None of the numbers in this table were measured. They are the formation energies of 11 crystals that contain tellurium, computed with HSE06 in the unnamed code. Unlike the other columns, the mean atomic mass requires no calculation of the crystal. The formula alone fixes it.

```
crystal,structure,mean atomic mass (u),formation energy (eV/atom)
Mg4TeS3,Cm,40.1,-1.397
Mg5CdTe6,Pm,83.3,-0.969
CaAl2Te4,P-42m,86.3,-0.839
MgCd2Te3,Pm,105.3,-0.746
MgCd4Te5,R3m,111.2,-0.688
MgHgTe2,P3m1,120.0,-0.652
In2CuAgTe2Se2,C2,101.8,-0.478
ZnInAsTe,R3m,95.7,-0.476
Ga2Cu2Te3S,C2,85.2,-0.476
LiCuHgPbTe4,I-4,123.6,-0.368
HgSn2Te2Se,I4/mmm,128.7,-0.215
```

There is a general tendency in the table for a higher formation energy to go along with a higher mean atomic mass. One exception is Ga2Cu2Te3S. Its formation energy of -0.476 eV/atom is higher than the -0.746 eV/atom of MgCd2Te3, but its mean atomic mass, at 85.2 u, is lower than that of MgCd2Te3, at 105.3 u. The 5 crystals that contain magnesium have a mean formation energy of -0.890 eV/atom, while the rest average -0.475 eV/atom.